## Calculated refractive index and minimum direct gap of crystals of three elements

I ran r2SCAN+D3(BJ) calculations in the unnamed code for 15 crystals of three elements, and the table below gives the refractive index and minimum direct gap that came out of them. The geometries come from an earlier relaxation with r2SCAN, not from these calculations.

| crystal | long-wavelength refractive index | minimum direct gap (eV) |
|---|---|---|
| Y2CdS4 (spinel) | 2.3 | 1.58 |
| LaNbS4 (I4_1/a) | 2.8 | 1.58 |
| MgSiP2 (I-42d) | 2.8 | 1.62 |
| Cu2SiS3 (Cmc2_1) | 2.8 | 1.76 |
| Na3NbO8 (I-42m) | 1.7 | 3.25 |
| LuVO4 (I4_1/amd) | 2.0 | 3.32 |
| ZnGeO3 (R-3) | 2.0 | 3.36 |
| K3NbO8 (I-42m) | 1.6 | 3.43 |
| HfCdO3 (R-3) | 2.1 | 3.72 |
| LaNbO4 (I4_1/a) | 2.1 | 4.76 |
| Mg4ClF7 (Pm) | 1.4 | 5.14 |
| SrHfO3 (R-3) | 1.9 | 5.27 |
| MgHfO3 (R-3) | 1.9 | 5.64 |
| ThHf2O6 (C2/m) | 2.0 | 5.67 |
| Ba4ClF7 (Pm) | 1.6 | 6.73 |

The mean minimum direct gap is 1.64 eV for the 3 crystals that contain sulfur and 4.33 eV for all the others. The refractive index tends to move opposite to the minimum direct gap, in the sense that crystals whose minimum direct gap is larger mostly have a lower refractive index. An example that does not follow the pattern is ThHf2O6, whose minimum direct gap of 5.67 eV exceeds the 3.43 eV of K3NbO8, while the refractive index of ThHf2O6 (2.0) is higher than that of K3NbO8 (1.6).